Computed transverse speed of sound and Fermi velocity of crystals that contain lithium

Listed below are 6 crystals that contain lithium together with their transverse speed of sound and Fermi velocity. These quantities were computed with LDA, and the calculations were run in Quantum ESPRESSO.

| crystal | structure | transverse speed of sound (km/s) | mean Fermi velocity (×10⁵ m/s) |
|---|---|---|---|
| LiCo2Ge | Heusler | 3.7 | 3.9 |
| LiAl2Ru | Heusler | 3.6 | 7.5 |
| LiMg | CsCl type | 3.7 | 9.2 |
| LiIn2Ir | Heusler | 2.0 | 9.3 |
| LiIn2Rh | Heusler | 2.3 | 9.4 |
| LiPb | CsCl type | 1.3 | 14.2 |

As a rule, though with some deviations, the crystals whose Fermi velocity is higher are those whose transverse speed of sound is lower. A counterexample is provided by LiMg and LiAl2Ru. With a Fermi velocity of 9.2 ×10⁵ m/s, LiMg exceeds the 7.5 ×10⁵ m/s of LiAl2Ru in this respect, yet its transverse speed of sound is higher: 3.7 km/s, as opposed to 3.6 km/s for LiAl2Ru. Although the Fermi velocity of LiMg (9.2 ×10⁵ m/s) is close to that of LiIn2Ir (9.3 ×10⁵ m/s), the two crystals differ markedly in transverse speed of sound: 3.7 km/s against 2.0 km/s.